Calculated gap between filled and empty levels, maximum shift of a host atom and outward shift of the neighbours of point defects in crystals that contain sulfur

For this report I calculated the gap between filled and empty levels, maximum shift of a host atom and outward shift of the neighbours of 14 point defects in crystals that contain sulfur, using rev-vdW-DF2 in VASP, and the results are gathered in the table below.

<table>
<tr><th>crystal</th><th>crystal structure</th><th>defect</th><th>gap between filled and empty levels (eV)</th><th>max. shift of a host atom (Å)</th><th>mean outward shift of neighbours (Å)</th></tr>
<tr><td>NiPS3</td><td>C2/m</td><td>P vacancy, cell of 29 atoms</td><td>0.000</td><td>1.056</td><td>-0.399</td></tr>
<tr><td>MnPS3</td><td>C2/m</td><td>S-on-P antisite, cell of 30 atoms</td><td>0.291</td><td>0.579</td><td>0.130</td></tr>
<tr><td>W3MoS8</td><td>Pmm2</td><td>Mo-on-S antisite (site 2 of 4), cell of 24 atoms</td><td>0.000</td><td>0.065</td><td>-0.050</td></tr>
<tr><td>WMoSe3S</td><td>P3m1</td><td>Se-on-W antisite, cell of 24 atoms</td><td>0.000</td><td>0.188</td><td>0.088</td></tr>
<tr><td>WMoS4</td><td>P-6m2</td><td>Mo-on-S antisite (next to 3 Mo), −1% biaxial strain in the (0001) plane, cell of 24 atoms</td><td>0.000</td><td>0.061</td><td>-0.035</td></tr>
<tr><td>Sn4SeS7</td><td>Cm</td><td>S vacancy (site 3 of 7), cell of 23 atoms</td><td>0.444</td><td>0.675</td><td>0.014</td></tr>
<tr><td>Mo4Te2SeS5</td><td>P3m1</td><td>Mo vacancy (site 4 of 4), cell of 35 atoms</td><td>0.000</td><td>0.154</td><td>0.028</td></tr>
<tr><td>MgSnTeS</td><td>R3m</td><td>S-on-Te antisite, cell of 28 atoms</td><td>0.330</td><td>0.185</td><td>-0.116</td></tr>
<tr><td>Sb4Te2Se3S</td><td>Cm</td><td>S-on-Se antisite (site 1 of 3), cell of 30 atoms</td><td>0.481</td><td>0.053</td><td>-0.036</td></tr>
<tr><td>Mo2Se3S</td><td>C2/m</td><td>Se vacancy (site 3 of 3), cell of 23 atoms</td><td>0.186</td><td>0.054</td><td>-0.045</td></tr>
<tr><td>WMoTeS3</td><td>P3m1</td><td>S vacancy (site 1 of 3), cell of 23 atoms</td><td>0.116</td><td>0.091</td><td>-0.076</td></tr>
<tr><td>ZnIn2S4</td><td>P6_3mc</td><td>S vacancy (next to 3 In and 1 Zn), cell of 41 atoms</td><td>0.348</td><td>1.401</td><td>-0.046</td></tr>
<tr><td>Mo2TeSeS2</td><td>P3m1</td><td>S vacancy (site 2 of 2), cell of 23 atoms</td><td>0.000</td><td>0.047</td><td>-0.015</td></tr>
<tr><td>WMoSe2S2</td><td>P-6m2</td><td>Se-on-Mo antisite, cell of 24 atoms</td><td>0.000</td><td>0.229</td><td>0.150</td></tr>
</table>

The gap between filled and empty levels and the maximum shift of a host atom do not appear to be related in any obvious way here. The mean maximum shift of a host atom is 0.111 Å for the 8 crystals that contain molybdenum and 0.658 Å for all the others. Looking at the maximum shift of a host atom, the two ends of the range are the S vacancy in ZnIn2S4 at 1.401 Å and the S vacancy in Mo2TeSeS2 at 0.047 Å.